**Table of work function and density of states near the Fermi level for films with (001) faces**

The following table holds results for 21 films with (001) faces, namely their work function and density of states near the Fermi level. These were computed with AM05 in SIESTA. Before these calculations, the structures had been relaxed with a different method, PBE.

```
crystal            crystal structure                     film  work function (eV)  DOS within 0.2 eV of the Fermi level (states/eV per atom)
HfN(001)                   rock salt                   15.9 Å               1.998                                                       0.30
TiN(001)                   rock salt                    4.3 Å               2.420                                                       0.48
SrPtSi(001)                    P2_13                   13.1 Å               2.861                                                       0.43
Fe4Co(001)                    I4/mmm                    7.1 Å               3.387                                                       1.22
Ti4Si3Sn(001)                      –  10 Å, Sn at the surface               3.678                                                       0.62
WMo(001)                      P2_1/m                    5.2 Å               3.704                                                       1.06
TiSi(001)                       Pnma                    7.5 Å               3.761                                                       1.05
Ti4AlSi3(001)                      –  10 Å, Al at the surface               3.898                                                       0.82
Cr2Fe3Sb10(001)                    –   8 Å, Cr at the surface               3.905                                                       1.02
Al6Ni2Cu4Pt3(001)                  –  13 Å, Ni at the surface               3.915                                                       0.31
Fe2CoNi2(001)                      –  13 Å, Co at the surface               3.929                                                       1.03
Ti4PtSi3(001)                      –  10 Å, Pt at the surface               3.953                                                       0.94
ZrTa2C3(001)                    Immm                   19.3 Å               4.043                                                       0.30
ZrSi2(001)                      Cmcm                    5.5 Å               4.063                                                       0.50
Fe2Ni3(001)                        –  13 Å, Ni at the surface               4.121                                                       1.00
FeSb2(001)                         –   8 Å, Fe at the surface               4.154                                                       1.03
Ni3Au2Sn2(001)                  C2/m                   15.1 Å               4.162                                                       0.73
Fe3Co2Sb10(001)                    –   8 Å, Co at the surface               4.216                                                       1.03
NiSi(001)                       Pnma                   11.2 Å               4.284                                                       0.39
Fe3Ni2Sb10(001)                    –   8 Å, Ni at the surface               4.289                                                       0.92
Fe2Ni2Pd(001)                      –  13 Å, Pd at the surface               4.341                                                       0.95
```

At 4.341 eV, the work function of Fe2Ni2Pd(001) is the largest in this set, while HfN(001) has the smallest work function, 1.998 eV. In this table, the work function and the density of states near the Fermi level show no clear relation to each other.